Using the unnamed code at the RPBE level, we calculated the volumes per atom of 9 crystals that contain cadmium. The results are tabulated below. The mean atomic mass column is taken from the formula rather than from the calculations.

```
crystal	structure	volume per atom (Å³)	mean atomic mass (u)
Cd4SeS3	P3m1	28.048	78
CdHg2S3	P3m1	27.736	102
CdTe	NiAs type	30.313	120
CdTe	zinc blende	37.899	120
CdHg2Se3	P3m1	31.720	125
Cd3HgTe4	P-43m	38.058	131
HgCdTe2	P-4m2	38.273	142
CdHg2Te3	P3m1	38.371	149
CdHg3Te4	P-43m	38.412	153
```

Of the crystals listed, CdHg3Te4 has the largest volume per atom (38.412 Å³) and CdHg2S3 the smallest (27.736 Å³). Crystals with a larger volume per atom generally have a higher mean atomic mass as well, although the trend is not without exceptions. Cd4SeS3 and CdHg2S3 go against this tendency. Cd4SeS3 has the larger volume per atom (28.048 Å³ against 27.736 Å³), yet its mean atomic mass is lower (78 u against 102 u). A steady rise in the volume per atom is seen when a single element is taken down its group: CdHg2S3 27.736 Å³, CdHg2Se3 31.720 Å³, CdHg2Te3 38.371 Å³.

Slightly larger volumes than measured are usual for RPBE, and the densities are correspondingly a little too low.